Young's modulus, mean nearest-neighbour distance, transverse speed of sound and bulk modulus of crystals of space group Amm2 that contain nitrogen

The Young's modulus, mean nearest-neighbour distance, transverse speed of sound and bulk modulus of 15 crystals of space group Amm2 that contain nitrogen were calculated with PET-OMat-S in UPET and are listed below.

```
crystal      Young's modulus (GPa)  mean nearest-neighbour distance (Å)  transverse speed of sound (km/s)  bulk modulus (GPa)
Nb2WCN2                     543.90                               2.2160                             4.630              331.77
B4PN3                       526.39                               1.6314                             8.295              265.50
TaNb5N6                     526.03                               2.2364                             4.851              321.31
VW2CN2                      516.49                               2.1554                             4.015              349.28
TaW2CN2                     501.81                               2.1992                             3.605              354.53
TaNb2CN2                    486.72                               2.2435                             4.439              304.78
Ta2W3CN4                    485.57                               2.2072                             3.535              352.07
TiW2CN2                     481.32                               2.1690                             3.967              319.43
Ta2NbCN2                    424.79                               2.1218                             3.811              291.55
TiNb2CN2                    411.69                               2.2189                             4.886              264.85
Ti3VW2N6                    404.06                               2.1175                             4.134              298.27
Hf4TiCrC2N4                 380.96                               2.1634                             3.763              236.16
Hf3Ti2NbN6                  336.41                               2.1973                             3.581              257.70
ZrHf3N2                     246.80                               2.2420                             2.894              183.43
Sc2ZrHf5N2                  159.63                               2.3822                             2.543              109.54
```

The bulk modulus is highest for TaW2CN2 (354.53 GPa) and lowest for Sc2ZrHf5N2 (109.54 GPa). Young's modulus and bulk modulus mostly rise together: a higher Young's modulus usually means a higher bulk modulus. This does not hold for B4PN3 and Ta2W3CN4. The Young's modulus of B4PN3, 526.39 GPa, exceeds the 485.57 GPa of Ta2W3CN4, but the bulk modulus of B4PN3 is lower: 265.50 GPa against 352.07 GPa. Of the crystals, 4 contain hafnium. Their mean bulk modulus is 196.71 GPa, against 313.94 GPa for the others.